**Crystals of space group P3m1 and their calculated band gaps**

For 12 crystals of space group P3m1 the table gives band gaps. The numbers were calculated with HSEsol, run in VASP 6.6.1. We used structures already relaxed with LDA and did not relax them again. The formula alone gives the mean atomic mass. It does not depend on the calculations.

| crystal | band gap (eV) | mean atomic mass (u) |
|---|---|---|
| Mg3SeS2 | 3.8 | 36.00 |
| Zn6Te2SeS3 | 1.3 | 68.55 |
| Si3Ge3Sn2 | 0.2 | 67.45 |
| Hg6Te2SeS3 | 0.0 | 136.16 |
| GaAlSb2 | 0.9 | 85.06 |
| AlIn2Sb3 | 1.2 | 103.65 |
| GaInSbAs | 0.0 | 95.31 |
| Zn3TeS2 | 1.3 | 64.64 |
| YAlO3 | 4.7 | 32.78 |
| Mg6Te2SeS3 | 2.3 | 48.02 |
| Cd6Te2SeS3 | 0.8 | 92.07 |
| LaYO3 | 5.5 | 55.16 |

Zn6Te2SeS3 1.3 eV, Cd6Te2SeS3 0.8 eV, Hg6Te2SeS3 0.0 eV: going down the group, the band gap falls at every step. As the mean atomic mass goes up, the band gap mostly goes down.

The trend fails for AlIn2Sb3 and Si3Ge3Sn2. AlIn2Sb3 leads in mean atomic mass, 103.65 u to 67.45 u, and yet its band gap of 1.2 eV is larger than the 0.2 eV of Si3Ge3Sn2. LaYO3 and Mg3SeS2 likewise go against the tendency. Although LaYO3 has a higher mean atomic mass than Mg3SeS2 (55.16 u and 36.00 u), the band gap of LaYO3 is larger (5.5 eV and 3.8 eV).